**Computed mean nearest-neighbour distance, formation energy and density of states near the Fermi level of crystals that contain carbon**

Here we have 7 crystals that contain carbon. Their mean nearest-neighbour distance, formation energy and density of states near the Fermi level were computed with vdW-DF-cx, using SIESTA.

\begin{tabular}{lrrrr}
\hline
crystal & structure & mean nearest-neighbour distance (Å) & formation energy (eV/atom) & DOS within 0.2 eV of the Fermi level (states/eV per atom) \\
\hline
GeSiC2 & C2/m & 1.7847 & 0.4884 & 0.24 \\
CrPC & R-3m & 2.0701 & 0.4308 & 0.70 \\
Si3Ge2C & I-4m2 & 2.2101 & 0.2946 & 0.07 \\
TaNbC2 & P4/mmm & 2.2285 & -0.7234 & 0.34 \\
GePb4C3 & P3m1 & 2.3855 & 1.2987 & 0.28 \\
GeSn4C & P3m1 & 2.4531 & 0.5238 & 0.25 \\
Ge2Pb3C & I-4m2 & 2.5863 & 0.8189 & 0.32 \\
\hline
\end{tabular}

The mean nearest-neighbour distance and the density of states near the Fermi level appear to vary independently across this table.